Below are 15 point defects in crystals that contain palladium with their distance to the site's neighbours and change in volume per atom, all computed with EAM using LAMMPS.

| crystal | crystal structure | defect | mean distance to neighbours (Å) | change in volume (%) |
|---|---|---|---|---|
| Co2Pd | I4/mmm | 20% Ni | 2.5979 | −2.097 |
| Co4Pd3 | C2/m | 16.7% Cu | 2.6363 | −1.703 |
| PdPt4 | C2/m | 8.33% Ni, +0.5% biaxial strain in the (001) plane | 2.7189 | −1.527 |
| CoNi3PdPt3 | P-4m2 | 8.33% Cu | 2.6517 | −1.026 |
| FePd | R-3m | Ni-doped, cell of 32 atoms | 2.6602 | −0.028 |
| Co9Pd5 | P3m1 | 3.7% Fe | 2.5966 | 0.062 |
| Cu5Au2Pd | P4/mmm | Ag-doped, cell of 32 atoms | 2.7192 | 0.233 |
| Fe2CoPd | P4/mmm | 12.5% Cu | 2.5723 | 0.244 |
| Co5Pd | P-6m2 | 20% Fe | 2.5823 | 0.366 |
| Fe3Ni4Pd3Pt2 | P2/m | 25% Cu | 2.6129 | 0.406 |
| Ni2Pd | Immm | 5.56% Pt | 2.6178 | 0.699 |
| FeNiPdPt | Pmmm | 25% Al | 2.6592 | 1.168 |
| Ni3Pd | P4/mmm | 25% Ag | 2.6688 | 1.391 |
| Fe3Co5Pd2 | P3m1 | 16.7% Al | 2.6947 | 1.769 |
| CoNiPdPt | Pmmm | 25% Al | 2.6831 | 2.287 |

A plot of distance to the site's neighbours against change in volume per atom for these crystals would show scatter rather than a trend.